# A comparison of Fermi velocity and density of states near the Fermi level across crystals of space group P4/mmm

Calculations with PW91 in FLEUR provide the Fermi velocity and density of states near the Fermi level of the 9 crystals of space group P4/mmm shown in the table below. The geometries were not optimised in this step, having previously been relaxed with PBEsol. Of the quantities listed, only the mean atomic mass is independent of the calculations, since it is fixed by the formula.

```json
[
  {"crystal": "MgPbBi2", "mean Fermi velocity (×10⁵ m/s)": 9.424, "DOS within 0.2 eV of the Fermi level (states/eV per atom)": 0.50, "mean atomic mass (u)": 162},
  {"crystal": "ZnAlRe2", "mean Fermi velocity (×10⁵ m/s)": 5.360, "DOS within 0.2 eV of the Fermi level (states/eV per atom)": 0.92, "mean atomic mass (u)": 116},
  {"crystal": "Mg2AgPt", "mean Fermi velocity (×10⁵ m/s)": 7.788, "DOS within 0.2 eV of the Fermi level (states/eV per atom)": 0.36, "mean atomic mass (u)": 88},
  {"crystal": "AlCo2Ir", "mean Fermi velocity (×10⁵ m/s)": 2.612, "DOS within 0.2 eV of the Fermi level (states/eV per atom)": 1.18, "mean atomic mass (u)": 84},
  {"crystal": "NbZnNi2", "mean Fermi velocity (×10⁵ m/s)": 4.196, "DOS within 0.2 eV of the Fermi level (states/eV per atom)": 0.56, "mean atomic mass (u)": 69},
  {"crystal": "Fe2NiRu", "mean Fermi velocity (×10⁵ m/s)": 2.312, "DOS within 0.2 eV of the Fermi level (states/eV per atom)": 1.19, "mean atomic mass (u)": 68},
  {"crystal": "MnCo3", "mean Fermi velocity (×10⁵ m/s)": 2.024, "DOS within 0.2 eV of the Fermi level (states/eV per atom)": 1.24, "mean atomic mass (u)": 58},
  {"crystal": "Ti2AlRh", "mean Fermi velocity (×10⁵ m/s)": 3.278, "DOS within 0.2 eV of the Fermi level (states/eV per atom)": 1.08, "mean atomic mass (u)": 56},
  {"crystal": "NaAs", "mean Fermi velocity (×10⁵ m/s)": 11.031, "DOS within 0.2 eV of the Fermi level (states/eV per atom)": 0.29, "mean atomic mass (u)": 49}
]
```

The density of states near the Fermi level is highest for MnCo3, at 1.24 states/eV per atom, and lowest for NaAs, at 0.29 states/eV per atom. A higher Fermi velocity is, for the most part, accompanied by a lower density of states near the Fermi level. One departure concerns MgPbBi2 and Mg2AgPt. With a Fermi velocity of 9.424 ×10⁵ m/s, MgPbBi2 exceeds Mg2AgPt (7.788 ×10⁵ m/s), while its density of states near the Fermi level, at 0.50 states/eV per atom, is higher than that of Mg2AgPt, at 0.36 states/eV per atom.